The band gap, electron affinity, surface energy and ionisation energy in this table were calculated for 18 films that contain arsenic with PBEsol. The calculations were run in VASP.

\begin{tabular}{lrrrrrr}
\hline
crystal & crystal structure & film & band gap (eV) & electron affinity (eV) & surface energy (J/m²) & ionisation energy (eV) \\
\hline
Ca3AsN(001) & Pnma & 13.3 Å & 0.5 & 1.502 & 0.86 & 2.033 \\
Al2In3SbAs4(010) & Cm & 4.3 Å & 1.5 & 3.703 & 0.50 & 5.237 \\
Ga2In2SbAs3(010) & Cm & 4.2 Å & 1.3 & 3.711 & 0.43 & 5.057 \\
AlAs(10-10) & wurtzite & 17.4 Å & 1.5 & 3.883 & 0.71 & 5.348 \\
AlGa2In2As5(100) & Imm2 & 8.2 Å & 0.9 & 4.058 & 0.63 & 4.937 \\
AlGa2Sb2As(010) & Imm2 & 8.5 Å & 0.6 & 4.081 & 0.60 & 4.686 \\
Ag3AsS4(100) & Pmn2\_1 & 3.9 Å & 1.4 & 4.091 & 0.44 & 5.510 \\
MgSiAs2(11-20) & P3m1 & 4.0 Å & 1.3 & 4.168 & 0.35 & 5.486 \\
Ga5AsP4(11-20) & R3m & 7.8 Å & 1.1 & 4.206 & 0.81 & 5.269 \\
Ga3AsP2(010) & Cm & 11.7 Å & 0.9 & 4.209 & 0.77 & 5.153 \\
Ga2AsP(110) & I-42d & 9.8 Å & 0.7 & 4.361 & 0.80 & 5.109 \\
Al2In2AsN3(010) & Cm & 8.8 Å & 0.6 & 4.448 & 0.88 & 5.024 \\
BSi2As(110) & I-42d & 3.6 Å & 0.2 & 4.612 & 1.27 & 4.828 \\
GaIn2As3(100) & Imm2 & 6.3 Å & 0.3 & 4.620 & 0.61 & 4.941 \\
GaIn4As2P3(11-20) & R3m & 6.2 Å & 0.5 & 4.675 & 0.64 & 5.128 \\
Ga2SbAs(11-20) & R3m & 6.3 Å & 0.0 & 4.772 & 0.61 & 4.813 \\
AlGa2As3(010) & Imm2 & 6.0 Å & 0.2 & 5.047 & 0.72 & 5.233 \\
Al2GaAs2P(11-20) & P3m1 & 5.9 Å & 0.3 & 5.091 & 0.86 & 5.367 \\
\hline
\end{tabular}

Taken as a whole, the table shows a tendency for the electron affinity to be smaller in crystals whose band gap is larger. MgSiAs2(11-20) goes against this trend. Its band gap is larger than that of Ca3AsN(001), 1.3 eV against 0.5 eV. Yet its electron affinity is larger, 4.168 eV against 1.502 eV.